For this part of the work we calculated the electronic permittivity, transverse speed of sound and Young's modulus of 16 crystals that contain lanthanum, using PBE as implemented in VASP 6.6.1, and the results are collected in the table below.

| crystal | electronic relative permittivity | transverse speed of sound (km/s) | Young's modulus (GPa) |
|---|---|---|---|
| La4S5O (Cm) | 6.2 | 2.239 | 63.0 |
| LaTi2TaO8 (I-4m2) | 5.3 | 3.061 | 142.9 |
| LaLuSO2 (P3m1) | 4.2 | 1.678 | 42.5 |
| LiLaTi2O6 (P4/mmm) | 6.3 | 4.230 | 219.9 |
| LiLaSn2O6 (Fm-3m) | 4.6 | 3.673 | 204.7 |
| NaLaTi2O6 (Fm-3m) | 6.6 | 4.512 | 254.8 |
| LaYGa2O6 (P-3m1) | 4.4 | 3.163 | 150.5 |
| La2YScO6 (Pm) | 4.1 | 2.525 | 82.3 |
| LaScAs2O8 (I-4m2) | 3.9 | 2.913 | 105.4 |
| LaGa2BiO6 (P4/mmm) | 6.6 | 3.371 | 234.6 |
| NaLaTi2O6 (P4/mmm) | 6.3 | 4.332 | 236.2 |
| KLaZr2O6 (P4/mmm) | 4.7 | 3.967 | 211.5 |
| LaYScAlO6 (R3) | 4.6 | 3.899 | 210.9 |
| LaScAlBiO6 (R3) | 5.2 | 2.849 | 136.8 |
| Cs2LiLaCl6 (Fm-3m) | 2.8 | 1.547 | 20.4 |
| LaScAl2O6 (P-3m1) | 4.2 | 3.847 | 178.7 |

As the Young's modulus becomes higher, the transverse speed of sound generally becomes higher as well, though a few crystals may depart from this pattern. The comparison between LaGa2BiO6 and LaYScAlO6 runs the other way. Although the Young's modulus of LaGa2BiO6 is higher, at 234.6 GPa against 210.9 GPa, its transverse speed of sound is lower, at 3.371 km/s against 3.899 km/s. Among these crystals, NaLaTi2O6 (Fm-3m) has the highest Young's modulus, at 254.8 GPa, while Cs2LiLaCl6 has the lowest, at 20.4 GPa.